# Surface energy, work function and density of states near the Fermi level of films that contain ruthenium

Here are 8 films that contain ruthenium. The columns show surface energy, work function and density of states near the Fermi level. These are calculated values. The method is PBE, and the program is CP2K 2026.2.

```
crystal	crystal structure	film	surface energy (J/m²)	work function (eV)	DOS within 0.2 eV of the Fermi level (states/eV per atom)
RuO2(100)	rutile	11.2 Å	1.381	5.8	0.623
IrRu(10-11)	R-3m	9.4 Å	2.800	5.1	1.326
Ni2RuSi6(001)	Immm	11.7 Å	1.582	4.9	0.423
AlRu(110)	CsCl type	8.4 Å	2.235	4.8	0.885
LaRu2Si2(101)	I4/mmm	7.8 Å	1.999	4.7	0.792
TiRu(110)	CsCl type	10.9 Å	2.579	4.6	0.696
Al6Cu2Ru(10-10)	P-3m1	10.6 Å	1.495	4.5	0.477
Hf2NiRu(110)	Heusler	4.5 Å	1.712	3.8	0.757
```

Among these crystals, RuO2(100) has the largest work function. Hf2NiRu(110) has the smallest one. Sort the crystals by density of states near the Fermi level. The work function then shows no clear order.